# Density of states near the Fermi level and distance to the site's neighbours for a set of point defects in crystals that contain strontium

Below are the density of states near the Fermi level and distance to the site's neighbours of 8 point defects in crystals that contain strontium. The values are results of PBEsol calculations carried out with Quantum ESPRESSO.

| crystal | crystal structure | defect | DOS within 0.4 eV of the Fermi level (states/eV per atom) | mean distance to neighbours (Å) |
|---|---|---|---|---|
| Sr2TiNbO6 | I4/m | Sc-doped, cell of 30 atoms | 0.31 | 2.6854 |
| SrHg2Si2 | Imm2 | 25% Al, −1.2% biaxial strain in the (001) plane | 0.31 | 2.6172 |
| Sr2ZrRuO6 | I4/m | 8.33% F | 0.32 | 2.1419 |
| Sr2HfRuO6 | I4/m | 16.7% N | 0.38 | 1.9836 |
| SrCuSb | P6_3/mmc | 12.5% Sc | 0.38 | 3.2276 |
| Sr5Si2Se | P4/mmm | 20% La | 0.69 | 3.2737 |
| SrCd | CsCl type | K-doped, cell of 32 atoms | 0.73 | 3.5197 |
| Sr4LiMg | I422 | In-doped, cell of 24 atoms | 1.13 | 3.5282 |

Of all crystals in the table, In-doped Sr4LiMg has the largest distance to the site's neighbours, at 3.5282 Å. Sr2HfRuO6 with 16.7% N has the smallest, at 1.9836 Å. Crystals with a larger distance to the site's neighbours mostly also have a higher density of states near the Fermi level. One exception is Sc-doped Sr2TiNbO6. Its distance to the site's neighbours is larger than that of Sr2HfRuO6 with 16.7% N (2.6854 Å against 1.9836 Å), but its density of states near the Fermi level, 0.31 states/eV per atom, is lower than that of Sr2HfRuO6 with 16.7% N, 0.38 states/eV per atom. For K-doped SrCd and In-doped Sr4LiMg, the distance to the site's neighbours is nearly the same (3.5197 Å, 3.5282 Å), whereas the density of states near the Fermi level is 0.73 states/eV per atom for K-doped SrCd and 1.13 states/eV per atom for In-doped Sr4LiMg. Of the crystals in the table, 3 contain oxygen. Their mean distance to the site's neighbours is 2.2703 Å, while that of the others is 3.2333 Å.